The table below lists the Fermi velocity and density of states near the Fermi level of 7 crystals of the CsCl type, which we calculate with revPBE in Elk 10.4.9. We use crystal structures that were relaxed beforehand with r2SCAN. Unlike the other values, the mean atomic mass follows from the formula and requires no calculation.

\begin{tabular}{lrrr}
\hline
crystal & mean Fermi velocity (×10⁵ m/s) & DOS within 0.2 eV of the Fermi level (states/eV per atom) & mean atomic mass (u) \\
\hline
PtSi & 9.85 & 0.329 & 112 \\
AlRu & 5.52 & 0.799 & 64 \\
LaAg & 4.48 & 1.072 & 123 \\
LaZn & 4.05 & 1.062 & 102 \\
LaMg & 3.42 & 1.088 & 82 \\
LaHg & 3.22 & 1.453 & 170 \\
ZrCu & 2.95 & 1.399 & 77 \\
\hline
\end{tabular}

The table shows a general tendency for the density of states near the Fermi level to decrease as the Fermi velocity increases, although not in every case. An exception is LaAg: its Fermi velocity of 4.48 ×10⁵ m/s is higher than that of LaZn (4.05 ×10⁵ m/s), while its density of states near the Fermi level of 1.072 states/eV per atom is higher than that of LaZn (1.062 states/eV per atom). Splitting the table, we find a mean Fermi velocity of 3.79 ×10⁵ m/s for the 4 crystals that contain lanthanum and of 6.11 ×10⁵ m/s for the rest.